The Debye temperature, longitudinal speed of sound and effective electron mass of 8 crystals of space group P1 that contain sulfur were calculated with the unnamed code at the PBEsol level and are collected in the table.

| crystal | elastic Debye temperature (K) | longitudinal speed of sound (km/s) | electron mass (mₑ) |
|---|---|---|---|
| AlInCu2SeS3 | 310.29 | 5.1 | 0.12 |
| In2Se2S | 174.33 | 2.8 | 0.14 |
| AlGaCu2SeS3 | 354.81 | 5.5 | 0.15 |
| GeSn3Se2S6 | 157.52 | 2.5 | 0.28 |
| Li2AlInSeS3 | 282.77 | 4.5 | 0.32 |
| Ge3SnSe2S6 | 194.48 | 3.0 | 0.37 |
| K4Se3S3 | 202.12 | 3.2 | 0.48 |
| Li2H6SeSO10 | 297.47 | 3.5 | 0.89 |

Li2H6SeSO10 has the largest effective electron mass in the table (0.89 mₑ), and AlInCu2SeS3 the smallest effective electron mass (0.12 mₑ). In this table there is no clear relation between longitudinal speed of sound and effective electron mass. Averaged over the 3 crystals that contain indium, the effective electron mass is 0.19 mₑ. For the others it is 0.43 mₑ.